Electron affinity, band gap and ionisation energy of films that contain oxygen

The table below lists the electron affinity, band gap and ionisation energy of 6 films that contain oxygen, all calculated with PBE+U in VASP. Before these calculations, the crystal structures were relaxed with a different method, PBEsol.

```json
[
  {"crystal": "ZnCdO2(100)", "crystal structure": "Pmn2_1", "film": "10.2 Å", "electron affinity (eV)": 4.979, "band gap (eV)": 1.00, "ionisation energy (eV)": 5.984},
  {"crystal": "ZnO(10-10)", "crystal structure": "wurtzite", "film": "8.4 Å", "electron affinity (eV)": 4.628, "band gap (eV)": 1.56, "ionisation energy (eV)": 6.188},
  {"crystal": "Mg2ZnO3(11-20)", "crystal structure": "P-3m1", "film": "9.0 Å", "electron affinity (eV)": 3.205, "band gap (eV)": 1.66, "ionisation energy (eV)": 4.861},
  {"crystal": "V2O5(010)", "crystal structure": "Pmmn", "film": "5.8 Å", "electron affinity (eV)": 4.721, "band gap (eV)": 1.87, "ionisation energy (eV)": 6.587},
  {"crystal": "ZnSnO3(001)", "crystal structure": "C2/m", "film": "5.9 Å", "electron affinity (eV)": 5.543, "band gap (eV)": 2.04, "ionisation energy (eV)": 7.587},
  {"crystal": "TiO2(110)", "crystal structure": "I4_1/amd", "film": "6.7 Å", "electron affinity (eV)": 3.619, "band gap (eV)": 2.82, "ionisation energy (eV)": 6.435}
]
```

In most cases, a crystal whose ionisation energy is higher also has a larger band gap. Compare ZnCdO2(100) with Mg2ZnO3(11-20). Although ZnCdO2(100) has the higher ionisation energy of the two (5.984 eV and 4.861 eV), its band gap of 1.00 eV is smaller than the 1.66 eV of Mg2ZnO3(11-20). The largest band gap in this table is that of TiO2(110), 2.82 eV, while the smallest is that of ZnCdO2(100), 1.00 eV.